Using the unnamed code at the PBE+D3(BJ) level, we calculated the density, formation energy and volume per atom of 19 crystals of space group Pmm2. The results are tabulated below. The mean atomic mass in the table is not a calculated result but follows directly from the chemical formula.

| crystal | density (g/cm³) | formation energy (eV/atom) | volume per atom (Å³) | mean atomic mass (u) |
|---|---|---|---|---|
| ZnCdTeSe | 6.25 | -0.308 | 25.510 | 96.1 |
| VMo3S8 | 4.85 | -1.008 | 16.984 | 49.6 |
| TaMo3S8 | 5.71 | -1.050 | 17.582 | 60.4 |
| ZnBeTeSe | 5.24 | -0.297 | 22.246 | 70.2 |
| Al2B2AsN3 | 3.00 | -0.350 | 13.303 | 24.1 |
| SrHgPBr | 5.67 | -0.937 | 29.233 | 99.8 |
| GaB3AsN3 | 3.75 | -0.153 | 12.141 | 27.4 |
| CdSn3O4 | 6.44 | -1.190 | 17.167 | 66.6 |
| TiSnPbC | 7.37 | 0.411 | 21.717 | 96.4 |
| SrPbPI | 4.35 | -0.687 | 43.169 | 113.2 |
| B4SbN3 | 3.22 | 0.151 | 13.341 | 25.9 |
| AlB3AsN3 | 3.14 | -0.334 | 11.670 | 22.0 |
| VSnPbC | 7.56 | 0.660 | 21.358 | 97.2 |
| Ti2BrN2Cl | 3.82 | -1.561 | 17.314 | 39.9 |
| NbMo3S8 | 5.03 | -1.048 | 17.530 | 53.1 |
| ReW2MoS8 | 7.25 | -0.838 | 17.291 | 75.5 |
| ReW3S8 | 7.94 | -0.820 | 17.319 | 82.9 |
| AlB3P2N2 | 2.45 | -0.186 | 12.663 | 18.7 |
| HfSnPbC | 9.24 | 0.376 | 23.213 | 129.1 |

The mean atomic mass and the volume per atom broadly move together: crystals with a higher mean atomic mass mostly show a larger volume per atom. The tendency does not hold for ReW2MoS8 and TaMo3S8. The mean atomic mass is 75.5 u for ReW2MoS8 and 60.4 u for TaMo3S8, while the volume per atom is 17.291 Å³ and 17.582 Å³ respectively, so the volume per atom of ReW2MoS8 is smaller.